### On the electron affinity, minimum direct gap and mean nearest-neighbour distance of films that contain germanium

The table below lists the electron affinity, minimum direct gap and mean nearest-neighbour distance of 13 films that contain germanium. All values were calculated with r2SCAN in the unnamed code.

| crystal | crystal structure | film | electron affinity (eV) | minimum direct gap (eV) | mean nearest-neighbour distance (Å) |
|---|---|---|---|---|---|
| ZrGeTe(100) | P4/nmm | 7.7 Å | 4.375 | 0.36 | 2.7897 |
| CdGeAsP(11-20) | R3m | 8.1 Å | 4.655 | 0.50 | 2.4046 |
| Sc2GeTe3Se(010) | Imm2 | 14.5 Å | 4.167 | 0.58 | 2.7133 |
| Cu2GeTeS2(100) | Imm2 | 3.9 Å | 4.234 | 0.67 | 2.2461 |
| CaMgGe(110) | half-Heusler | 9.6 Å | 2.687 | 1.06 | 2.8227 |
| CdGeN2(010) | Pna2_1 | 13.7 Å | 4.591 | 1.42 | 1.9293 |
| Ag2HgGeSe4(100) | I-42m | 5.9 Å | 4.486 | 1.45 | 2.4147 |
| GeSnSeS(11-20) | R3m | 4.0 Å | 3.666 | 1.75 | 2.5438 |
| Al2Ga2GeO8(001) | C2/m | 15.2 Å | 4.843 | 2.16 | 1.8179 |
| BaLi2GeS4(100) | I-42m | 13.4 Å | 3.741 | 2.61 | 2.3966 |
| GeO2(101) | P4_12_12 | 12.3 Å | 4.911 | 3.93 | 1.7593 |
| ThGeO4(001) | I4_1/a | 11.5 Å | 2.513 | 4.52 | 1.8636 |
| SrGeF6(110) | Fm-3m | 14.9 Å | 2.544 | 5.73 | 1.8681 |

The mean nearest-neighbour distance and the minimum direct gap broadly run in opposite directions. The tendency does not hold for GeSnSeS(11-20) and Cu2GeTeS2(100). Although the mean nearest-neighbour distance is larger for GeSnSeS(11-20), at 2.5438 Å compared with 2.2461 Å, its minimum direct gap of 1.75 eV is larger than the 0.67 eV of Cu2GeTeS2(100). A further exception appears when CaMgGe(110) is compared with CdGeAsP(11-20). Here CaMgGe(110) shows the larger mean nearest-neighbour distance (2.8227 Å against 2.4046 Å). Yet its minimum direct gap of 1.06 eV is larger than the 0.50 eV found for CdGeAsP(11-20). At 2.8227 Å, the mean nearest-neighbour distance of CaMgGe(110) is the largest in the table. At the other end stands GeO2(101), with 1.7593 Å.